For 6 crystals of space group Pmn2_1, the maximum atomic spin moment and volume per atom were calculated with the unnamed code at the HSE06 level and are given in the table.

| crystal | max. spin moment of an atom (μB) | volume per atom (Å³) |
|---|---|---|
| TiVO4 | 0.8 | 11.0 |
| VSnO4 | 0.8 | 12.1 |
| NbVO4 | 1.6 | 12.3 |
| GdYSc2O6 | 6.9 | 12.3 |
| MnCu2SiS4 | 4.5 | 18.9 |
| FeAg2GeSe4 | 3.6 | 25.3 |

Crystals with a larger maximum atomic spin moment mostly also have a larger volume per atom. One exception is GdYSc2O6. Its maximum atomic spin moment is larger than that of FeAg2GeSe4 (6.9 μB against 3.6 μB), but its volume per atom, 12.3 Å³, is smaller than that of FeAg2GeSe4, 25.3 Å³. The volume per atom ranges from 11.0 Å³ for TiVO4 to 25.3 Å³ for FeAg2GeSe4. Separating the 3 crystals that contain vanadium from the others gives mean volumes per atom of 11.8 Å³ and 18.8 Å³, respectively.